# Calculated band gap and ionisation energy for films with (11-20) faces

Let us work through a set of 13 films with (11-20) faces. Their band gap and ionisation energy were calculated with PySCF at the PBE level and are listed below. A relaxation with PBEsol provided the crystal structures for these calculations.

```
crystal            crystal structure    film  band gap (eV)  ionisation energy (eV)
SnPbTeSe(11-20)                  R3m   8.7 Å            0.8                     4.6
AlGaPN(11-20)                   P3m1   5.3 Å            1.1                     5.4
SnGeSiC(11-20)                  P3m1   3.7 Å            0.7                     4.9
In3As2P(11-20)                  P3m1   4.3 Å            1.6                     5.1
Cs2BrCl(11-20)                  R-3m  10.0 Å            4.0                     5.3
Sn2TeS(11-20)                   R-3m   8.5 Å            0.7                     4.5
GeSnPCl(11-20)                   R3m   5.9 Å            0.4                     4.8
GeTe(11-20)                      R3m  22.9 Å            0.4                     4.6
AlIn2Sb2As(11-20)               P3m1   8.9 Å            0.9                     4.7
BiSb(11-20)                      R3m   6.7 Å            0.2                     4.5
AlInP2(11-20)                    R3m   8.0 Å            1.5                     5.7
HgSe(11-20)                 wurtzite   8.7 Å            0.8                     5.4
AlInSbP(11-20)                   R3m   4.2 Å            1.7                     5.3
```

Comparing the columns, crystals with a higher ionisation energy mostly have a larger band gap as well. A departure from this is found for HgSe(11-20) and In3As2P(11-20). Although the ionisation energy of HgSe(11-20) is higher (5.4 eV versus 5.1 eV), its band gap is smaller (0.8 eV versus 1.6 eV). The 3 crystals that contain tellurium have a mean ionisation energy of 4.6 eV. For the others, the mean is 5.1 eV.